Computed lattice parameter c, formation energy and volume per atom of crystals of space group Cmcm that contain nitrogen

Gathered in the table are 8 crystals of space group Cmcm that contain nitrogen, together with their lattice parameter c, formation energy and volume per atom as calculated with VASP using r2SCAN+rVV10.

<table>
<tr><th>crystal</th><th>c (Å)</th><th>formation energy (eV/atom)</th><th>volume per atom (Å³)</th></tr>
<tr><td>GaP2N3</td><td>5.37</td><td>0.1955</td><td>11.0</td></tr>
<tr><td>B3P2N</td><td>7.05</td><td>-0.3732</td><td>13.5</td></tr>
<tr><td>AlB2N3</td><td>5.87</td><td>-1.1445</td><td>9.3</td></tr>
<tr><td>InB2N3</td><td>5.80</td><td>-0.5097</td><td>10.2</td></tr>
<tr><td>GaB2N3</td><td>6.06</td><td>-0.8420</td><td>9.8</td></tr>
<tr><td>B3PN2</td><td>6.85</td><td>-0.7076</td><td>11.2</td></tr>
<tr><td>ScB2N3</td><td>5.24</td><td>-1.0769</td><td>9.2</td></tr>
<tr><td>GaIn2N3</td><td>4.82</td><td>-0.1686</td><td>13.5</td></tr>
</table>

On the whole, the volume per atom and the formation energy rise together: where the volume per atom is larger, the formation energy is usually higher too. One pair that goes against it is B3P2N and GaP2N3. Although B3P2N has the larger volume per atom, 13.5 Å³ compared with 11.0 Å³, its formation energy of -0.3732 eV/atom is lower than the 0.1955 eV/atom of GaP2N3. Along the series AlB2N3 9.3 Å³, GaB2N3 9.8 Å³, InB2N3 10.2 Å³, where only one element changes down a group of the periodic table, the volume per atom rises at every step. For the 3 crystals that contain phosphorus, the mean volume per atom comes to 11.9 Å³, and for the remaining crystals to 10.4 Å³.